Results for point defects in crystals that contain phosphorus: defect formation energy, maximum shift of a host atom and maximum gap near the Fermi level

Below are defect formation energy, maximum shift of a host atom and maximum gap near the Fermi level for 7 point defects in crystals that contain phosphorus. All numbers come from our own PBEsol calculations in Quantum ESPRESSO.

| crystal | crystal structure | defect | defect formation energy (eV) | max. shift of a host atom (Å) | max. gap near the Fermi level (eV) |
|---|---|---|---|---|---|
| LaYP2O8 | I-4m2 | O vacancy (site 1 of 2), cell of 35 atoms | 4.973 | 0.15 | 3.761 |
| Al3Ga2P5 | Cm | P vacancy (site 1 of 5), cell of 29 atoms | 3.744 | 0.28 | 0.831 |
| Ga4As3P | Cm | P-on-As antisite (site 3 of 3), cell of 32 atoms | -0.173 | 0.08 | 0.721 |
| B6P5N | Cm | B vacancy (site 2 of 4), cell of 35 atoms | 3.192 | 0.34 | 0.546 |
| AlGaAsP | Pmm2 | As interstitial, cell of 33 atoms | 3.397 | 1.33 | 0.427 |
| In4AsP3 | Amm2 | As vacancy, cell of 31 atoms | 2.390 | 0.40 | 0.418 |
| B3PN2 | Cm | B vacancy (site 1 of 6), cell of 35 atoms | -0.514 | 0.27 | 0.217 |

We see a general tendency for a larger maximum gap near the Fermi level to go with a higher defect formation energy. Not every pair follows the pattern. For the P-on-As antisite in Ga4As3P and the As interstitial in AlGaAsP, the maximum gaps near the Fermi level are 0.721 eV and 0.427 eV, so the P-on-As antisite in Ga4As3P has the larger maximum gap near the Fermi level, yet the defect formation energies are -0.173 eV and 3.397 eV, and the defect formation energy of the P-on-As antisite in Ga4As3P is the lower one. The O vacancy in LaYP2O8 has the highest defect formation energy in the table, at 4.973 eV, and the B vacancy in B3PN2 the lowest, at -0.514 eV. We treat the defects as neutral and take their energies for atoms exchanged with the pure elements.